## Films with (001) faces, with computed ionisation energy, electron affinity and minimum direct gap

The table below lists the ionisation energy, electron affinity and minimum direct gap of 14 films with (001) faces, as calculated with PBE in Quantum ESPRESSO.

| crystal | crystal structure | film | ionisation energy (eV) | electron affinity (eV) | minimum direct gap (eV) |
|---|---|---|---|---|---|
| ZnSnO3(001) | C2/m | 6.0 Å | 7.528 | 5.721 | 1.90 |
| GeO2(001) | Pbcn | 9.7 Å | 7.511 | 5.287 | 2.27 |
| Ga2Ge2O7(001) | C2/c | 13.9 Å | 7.343 | 4.624 | 2.75 |
| RuTe2(001) | Pa-3 | 12.9 Å | 4.840 | 4.537 | 0.30 |
| Zr5Se2O8(001) | – | 14 Å, Se at the surface | 6.218 | 4.495 | 1.72 |
| SiO2(001) | P4_12_12 | 12.4 Å | 8.110 | 4.381 | 3.76 |
| Bi2Se3(001) | Pnma | 17.1 Å | 5.304 | 4.302 | 1.14 |
| Ge(001) | P4_32_12 | 8.9 Å, H-capped | 5.135 | 3.837 | 1.33 |
| Si(001) | C2/m | 4.7 Å, H-capped | 5.265 | 3.424 | 2.03 |
| NaTaO3(001) | Pnma | 11.1 Å | 6.266 | 3.233 | 3.03 |
| NaSb(001) | P2_1/c | 16.7 Å | 3.450 | 2.770 | 0.78 |
| HfO2(001) | I4_1/amd | 10.6 Å | 5.910 | 2.239 | 3.78 |
| NaF(001) | rock salt | 11.7 Å | 6.803 | 1.184 | 5.62 |
| Ba2Sr3O5(001) | – | 13 Å, Ba at the surface | 2.314 | 1.066 | 1.56 |

The ionisation energy and the minimum direct gap are seen to rise together in most cases, so that crystals with a higher ionisation energy tend to show a larger minimum direct gap. If ZnSnO3(001) is compared with HfO2(001), the tendency is seen to be reversed. The ionisation energy of ZnSnO3(001) (7.528 eV) is higher than that of HfO2(001) (5.910 eV), whereas its minimum direct gap (1.90 eV) is smaller than that of HfO2(001) (3.78 eV).